### Films that contain tungsten: mean nearest-neighbour distance and surface energy

This table holds mean nearest-neighbour distance and surface energy of 15 films that contain tungsten. None of it is measured. I calculated everything with SevenNet-0 in SevenNet.

```
crystal         crystal structure    film  mean nearest-neighbour distance (Å)  surface energy (J/m²)
WN2(11-20)               P6_3/mmc   8.8 Å                               1.5687                  1.524
WN(10-10)                wurtzite   5.0 Å                               1.9442                  1.258
W2Mo(10-10)             CdI2 type   7.7 Å                               2.4496                  4.424
WMo6(11-20)                   R-3   5.9 Å                               2.4743                  2.807
WSiGe(110)                   I4mm   4.6 Å                               2.5049                  0.987
WMo5(100)                    C2/m  11.5 Å                               2.5412                  2.837
W2MoSi5Ge(010)                 Cm   6.8 Å                               2.5488                  1.201
W2MoSi6(001)                 Fmmm  13.6 Å                               2.5602                  1.294
NiW(110)                   P4/mmm   9.4 Å                               2.5689                  2.937
TaWSi4(010)                  Cmmm   8.0 Å                               2.5897                  1.242
WSi2(001)                  I4/mmm  15.6 Å                               2.5918                  1.125
Nb2W3(110)                   C2/m   8.5 Å                               2.6038                  3.332
TaWMo(100)                   I4mm   6.4 Å                               2.6382                  3.534
W5Mo(010)                    Cmmm   6.8 Å                               2.7022                  3.902
TaWMo2(010)                  Cmm2  11.4 Å                               2.7040                  2.452
```

The mean nearest-neighbour distance and the surface energy show no clear connection here. WMo6(11-20) and WSiGe(110) have nearly the same mean nearest-neighbour distance, 2.4743 Å and 2.5049 Å, but clearly different surface energies: 2.807 J/m² and 0.987 J/m².